Films that contain cobalt and their density of states near the Fermi level and maximum atomic spin moment

WC calculations performed in SIESTA 5.4.2 provide the density of states near the Fermi level and maximum atomic spin moment of the 17 films that contain cobalt collected here. All values refer to crystal structures that had been relaxed with PBEsol in an earlier step.

```
crystal	crystal structure	film	DOS within 0.2 eV of the Fermi level (states/eV per atom)	max. spin moment of an atom (μB)
Mn2Fe2Co(100)	C2/m	11.5 Å	1.18	3.27
Fe2CoPt(001)	Cmcm	4.1 Å	0.79	3.13
Fe2CoNi(110)	P4/mmm	8.1 Å	0.75	2.98
AlFeCo2(110)	Heusler	6.0 Å	0.81	2.76
CoNiPd2(110)	Pmm2	8.5 Å	1.19	2.04
CoNi(110)	P4/mmm	5.1 Å	1.57	1.91
CoAg(11-20)	WC type	9.3 Å	1.18	1.84
CoNi2Cu(110)	Pmm2	4.0 Å	1.22	1.81
CoCu4(100)	C2/m	3.7 Å	0.87	1.77
AlCoCu(110)	I4mm	6.0 Å	1.04	0.96
BaCo2As2(101)	I4/mmm	3.7 Å	0.99	0.91
CoNi3B2(110)	Fmm2	5.4 Å	0.93	0.88
Co3Mo(0001)	P6_3/mmc	6.0 Å	1.04	0.78
Co3Cu2Si4(110)	–	11 Å, Cu at the surface	0.54	0.47
LaCo2As2(101)	I4/mmm	3.7 Å	0.94	0.40
VAlCo2(110)	Heusler	8.0 Å	0.83	0.38
CrAlCo2(110)	Heusler	4.0 Å	1.11	0.00
```

Mn2Fe2Co(100) and CrAlCo2(110) mark the two ends of the maximum atomic spin moment range, at 3.27 μB and 0.00 μB respectively. Neither a rising nor a falling trend of the maximum atomic spin moment with the density of states near the Fermi level can be identified in these data.